For 14 crystals of four elements, the longitudinal speed of sound and shear modulus were calculated with MACE-MPA-0+D3(BJ), using MACE. The results are given in the table below.

```
crystal,longitudinal speed of sound (km/s),shear modulus (GPa)
Sr2HfGeO6 (Fm-3m),6.699,106
HfSi2SnO8 (P2),6.988,76
Ba2YNbO6 (P4/mmm),6.250,75
Sc2GaInO6 (R3),7.080,74
MgSc4ZnO8 (F-43m),8.066,72
AlGaCu2O4 (R-3m),6.649,65
LuYSi2O7 (C2),6.712,64
Pb4BiSb3O14 (R-3m),4.943,57
ScInCdO4 (R3m),5.571,33
Al2Ga3InAs6 (C222),4.861,31
Al3AsP2O12 (C2),5.035,30
Li3TaNb2O9 (Cm),6.163,27
GaIn3As2P2 (P-4m2),4.472,26
Al3In3Sb5As (Pmm2),4.036,21
```

The shear modulus is highest for Sr2HfGeO6, at 106 GPa, and lowest for Al3In3Sb5As, at 21 GPa. Crystals with a higher shear modulus tend to have a higher longitudinal speed of sound as well. The tendency does not hold for every pair. For Sr2HfGeO6, the shear modulus is higher than for MgSc4ZnO8 (106 GPa and 72 GPa), but the longitudinal speed of sound is lower (6.699 km/s and 8.066 km/s).